## Table of surface energy, minimum direct gap, ionisation energy and mean nearest-neighbour distance for films that contain mercury

Listed below are 13 films that contain mercury with their surface energy, minimum direct gap, ionisation energy and mean nearest-neighbour distance. These are calculated values, obtained with PBE in VASP 6.6.1.

| crystal | crystal structure | film | surface energy (J/m²) | minimum direct gap (eV) | ionisation energy (eV) | mean nearest-neighbour distance (Å) |
|---|---|---|---|---|---|---|
| ZnHgTeSe(11-20) | R3m | 8.8 Å | 0.057 | 1.04 | 5.30 | 2.58 |
| Zn2Cd2HgS5(11-20) | R3m | 6.1 Å | 0.308 | 1.64 | 5.89 | 2.41 |
| CdHgSeS(11-20) | P3m1 | 4.3 Å | 0.140 | 1.78 | 5.81 | 2.51 |
| CdHgAsI(11-20) | R3m | 6.9 Å | 0.124 | 1.49 | 5.52 | 2.62 |
| Zn4HgTeSe4(100) | Imm2 | 4.2 Å | 0.185 | 1.66 | 5.46 | 2.45 |
| HgSe(11-20) | wurtzite | 4.4 Å | 0.069 | 1.38 | 5.52 | 2.59 |
| Cd2HgSeS2(11-20) | P3m1 | 8.6 Å | 0.233 | 1.21 | 5.78 | 2.53 |
| Cu2HgI4(101) | I-42m | 5.6 Å | 0.055 | 1.25 | 5.35 | 2.57 |
| MgHg2Te2Se(100) | I-4m2 | 9.2 Å | 0.163 | 0.86 | 5.33 | 2.73 |
| HgTe(10-10) | P3_121 | 9.6 Å | 0.282 | 0.69 | 4.77 | 2.75 |
| HgCdTe2(11-20) | R3m | 7.1 Å | 0.172 | 0.99 | 5.12 | 2.82 |
| Hg2TeSe(11-20) | P3m1 | 9.1 Å | 0.063 | 0.73 | 5.30 | 2.70 |
| ZnHg2Te2Se(100) | I-4m2 | 4.5 Å | 0.110 | 1.13 | 5.18 | 2.63 |

The minimum direct gap and the mean nearest-neighbour distance tend to move in opposite directions: crystals with a larger minimum direct gap mostly show a smaller mean nearest-neighbour distance. An exception can be seen in CdHgAsI(11-20), whose minimum direct gap (1.49 eV) is larger than that of Cd2HgSeS2(11-20) (1.21 eV), while its mean nearest-neighbour distance (2.62 Å) is larger than that of Cd2HgSeS2(11-20) (2.53 Å). Of the crystals in the table, 7 contain tellurium. Their mean minimum direct gap is 1.01 eV, while that of the others is 1.46 eV. In the table, CdHgSeS(11-20) has the largest minimum direct gap and HgTe(10-10) the smallest minimum direct gap, with values of 1.78 eV and 0.69 eV respectively.